## Minimum optical phonon frequency, density and maximum zone-centre phonon frequency without LO shift of crystals that contain bismuth

Values of minimum optical phonon frequency, density and maximum zone-centre phonon frequency without LO shift for 12 crystals that contain bismuth are given below. They were computed with UPET using PET-OMat-S.

| crystal | min. optical phonon at Γ (cm⁻¹) | density (g/cm³) | max. phonon at Γ, no LO shift (cm⁻¹) |
|---|---|---|---|
| La2AlBiO6 (I4/m) | -181.16 | 7.26 | 691.05 |
| Mg2TaBiN4 (I-4m2) | -216.92 | 8.26 | 497.77 |
| TiBiO3 (cubic perovskite) | -86.07 | 8.12 | 485.48 |
| Mg2NbBiN4 (I-4m2) | -254.28 | 6.82 | 460.20 |
| AuBiS2 (Amm2) | -38.64 | 8.75 | 222.84 |
| Sc2InBi3 (P-6m2) | 46.46 | 7.65 | 198.44 |
| ZrInCuBi (P4/nmm) | 36.17 | 9.33 | 173.38 |
| BiSb3Te4Se2 (Cm) | 36.32 | 6.13 | 173.08 |
| Ga2InBi3 (I-4m2) | 22.22 | 6.78 | 169.99 |
| Cd2BiCl (P-6m2) | -34.40 | 5.70 | 155.01 |
| In7Au4Bi (Amm2) | 28.73 | 9.71 | 133.08 |
| In2PtBi2 (C2/c) | 36.22 | 10.56 | 128.33 |

- The highest minimum optical phonon frequency in the table is that of Sc2InBi3 (46.46 cm⁻¹), the lowest that of Mg2NbBiN4 (-254.28 cm⁻¹).
- In most cases, the higher the minimum optical phonon frequency, the lower the maximum zone-centre phonon frequency without LO shift.
- One exception: minimum optical phonon frequency is 46.46 cm⁻¹ for Sc2InBi3 and -34.40 cm⁻¹ for Cd2BiCl, while maximum zone-centre phonon frequency without LO shift is 198.44 cm⁻¹ for Sc2InBi3 and 155.01 cm⁻¹ for Cd2BiCl, so the maximum zone-centre phonon frequency without LO shift of Sc2InBi3 is higher despite its higher minimum optical phonon frequency.
- For the 5 entries that contain indium, the mean minimum optical phonon frequency is 33.96 cm⁻¹. It is -110.74 cm⁻¹ for all other entries.

In the phonon tables, imaginary frequencies are listed as negative numbers. Any such entry indicates that the structure is not stable in this form.